## Computed mean nearest-neighbour distance and density of states near the Fermi level for a set of crystals that contain tin

Listed below are the mean nearest-neighbour distance and density of states near the Fermi level of 10 crystals that contain tin, as calculated using PBE and the Quantum ESPRESSO code.

```json
[
  {"crystal": "LiTlSnSb2", "structure": "P-4m2", "mean nearest-neighbour distance (Å)": 3.00, "DOS within 0.2 eV of the Fermi level (states/eV per atom)": 0.30},
  {"crystal": "Nb3Sn", "structure": "Cu3Au type", "mean nearest-neighbour distance (Å)": 2.99, "DOS within 0.2 eV of the Fermi level (states/eV per atom)": 1.03},
  {"crystal": "MgSnBi2", "structure": "R3m", "mean nearest-neighbour distance (Å)": 2.90, "DOS within 0.2 eV of the Fermi level (states/eV per atom)": 0.21},
  {"crystal": "NiAuSn8", "structure": "C222", "mean nearest-neighbour distance (Å)": 2.76, "DOS within 0.2 eV of the Fermi level (states/eV per atom)": 0.42},
  {"crystal": "Cd3Pt3SnSb", "structure": "Pmm2", "mean nearest-neighbour distance (Å)": 2.72, "DOS within 0.2 eV of the Fermi level (states/eV per atom)": 0.31},
  {"crystal": "SiSn3", "structure": "P3m1", "mean nearest-neighbour distance (Å)": 2.71, "DOS within 0.2 eV of the Fermi level (states/eV per atom)": 0.09},
  {"crystal": "Ni2Cu3AgSn2", "structure": "R3m", "mean nearest-neighbour distance (Å)": 2.61, "DOS within 0.2 eV of the Fermi level (states/eV per atom)": 0.41},
  {"crystal": "Ba2TaSnO6", "structure": "P4/mmm", "mean nearest-neighbour distance (Å)": 2.23, "DOS within 0.2 eV of the Fermi level (states/eV per atom)": 0.09},
  {"crystal": "SiSnS4", "structure": "F-43m", "mean nearest-neighbour distance (Å)": 2.19, "DOS within 0.2 eV of the Fermi level (states/eV per atom)": 1.11},
  {"crystal": "VInSnC", "structure": "P3m1", "mean nearest-neighbour distance (Å)": 2.16, "DOS within 0.2 eV of the Fermi level (states/eV per atom)": 0.68}
]
```

In the present data, the density of states near the Fermi level gives no reliable indication of the mean nearest-neighbour distance.